Table of electron affinity and band gap for films that contain selenium

The electron affinity and band gap shown here were obtained from HSE06@PBE calculations in GPAW for 9 films that contain selenium. The crystal structures used here had been relaxed beforehand with r2SCAN.

| crystal | crystal structure | film | electron affinity (eV) | band gap (eV) |
|---|---|---|---|---|
| CaSe(001) | rock salt | 14.7 Å | 2.0 | 3.317 |
| Na4SeS(101) | P4/mmm | 3.8 Å | 1.6 | 3.024 |
| Cd5Se2S3(010) | Cm | 4.2 Å | 3.6 | 2.881 |
| Cd2TeSe(11-20) | P3m1 | 6.7 Å | 3.7 | 2.376 |
| ZnCdSeS(010) | Pmc2_1 | 14.1 Å | 4.0 | 2.266 |
| Pb2SeS(110) | P4/mmm | 6.0 Å | 2.7 | 2.073 |
| Cd3SeS2(010) | Imm2 | 12.6 Å | 4.3 | 2.068 |
| Cd3Se2S(010) | Cmc2_1 | 11.0 Å | 4.3 | 2.042 |
| ZnIn2Se4(101) | I-42m | 10.2 Å | 4.5 | 1.918 |

Crystals with a larger band gap tended to have a smaller electron affinity. This did not hold for Cd2TeSe(11-20) and Pb2SeS(110). The band gap of Cd2TeSe(11-20) was larger, 2.376 eV against 2.073 eV, yet its electron affinity was larger, 3.7 eV against 2.7 eV.

Although the band gap of Pb2SeS(110) (2.073 eV) was very close to that of Cd3SeS2(010) (2.068 eV), the electron affinity was clearly different: 2.7 eV for Pb2SeS(110) and 4.3 eV for Cd3SeS2(010). The band gap ranged from 1.918 eV for ZnIn2Se4(101) to 3.317 eV for CaSe(001).